Crystals of space group P-43m that contain selenium and their calculated band gap, density and effective hole mass

We calculated the band gap, density and effective hole mass of 8 crystals of space group P-43m that contain selenium using PBE as implemented in GPAW, and the results are collected in the following table. With PBE, calculated band gaps usually come out smaller than the measured values.

```
crystal      band gap (eV)  density (g/cm³)  hole mass (mₑ)
Zn4TeSe3             0.981              5.2             0.2
ZnCd3Se4             0.619              5.3             0.2
Rb4SeS4              1.468              2.9             6.9
Mg4TeSe3             2.112              3.3             0.5
NaLi4Ag3Se4          0.730              4.5             0.3
Be4TeSe3             2.080              4.4             0.3
Na3CaYSe4            2.489              3.0             1.2
Na3Li4AgSe4          1.796              3.3             0.6
```

A lower density is mostly found in crystals whose effective hole mass is larger. Of all entries, ZnCd3Se4 shows the highest density, 5.3 g/cm³, and Rb4SeS4 the lowest, 2.9 g/cm³.